This table gives calculated mean nearest-neighbour distance, work function and surface energy for 13 films with (100) faces that contain phosphorus. The method is PBEsol, and the calculations were done in VASP.

```
crystal,crystal structure,film,mean nearest-neighbour distance (Å),work function (eV),surface energy (J/m²)
SrSnP(100),P4/nmm,8.6 Å,2.622,3.4,0.767
BaCu2AsP(100),I4mm,4.1 Å,2.440,4.5,0.792
Ga5SbP4(100),I-4m2,5.9 Å,2.375,4.8,0.795
Al5Sb2P3(100),I-4m2,6.1 Å,2.422,5.0,0.811
NiSi2P3(100),Imm2,3.5 Å,2.219,5.2,0.854
Ca4SbPO(100),I4mm,11.3 Å,2.537,3.1,0.886
Ca4P2O(100),I4/mmm,6.7 Å,2.501,3.2,1.054
CaNi2P2(100),I4/mmm,3.9 Å,2.287,3.7,1.271
WP2(100),C2/m,7.4 Å,2.413,4.7,1.808
NbP2(100),C2/m,11.6 Å,2.404,3.7,2.431
RuP(100),Pnma,8.2 Å,2.312,5.0,2.492
TaP2(100),C2/m,15.4 Å,2.419,3.9,2.654
RuP2(100),Pnnm,10.2 Å,2.247,5.0,2.752
```

At one end of the work function column stands NiSi2P3(100) with 5.2 eV. At the other end stands Ca4SbPO(100) with 3.1 eV. The work function mostly runs against the mean nearest-neighbour distance. A larger mean nearest-neighbour distance usually comes with a smaller work function.

Not every crystal fits. Al5Sb2P3(100) has the larger mean nearest-neighbour distance (2.422 Å, against 2.287 Å for CaNi2P2(100)) but the larger work function (5.0 eV, against 3.7 eV). The mean work function is 3.3 eV for the 3 crystals that contain calcium and 4.5 eV for all others. WP2(100) and NbP2(100) have nearly the same mean nearest-neighbour distance, 2.413 Å and 2.404 Å, but clearly different work functions: 4.7 eV and 3.7 eV.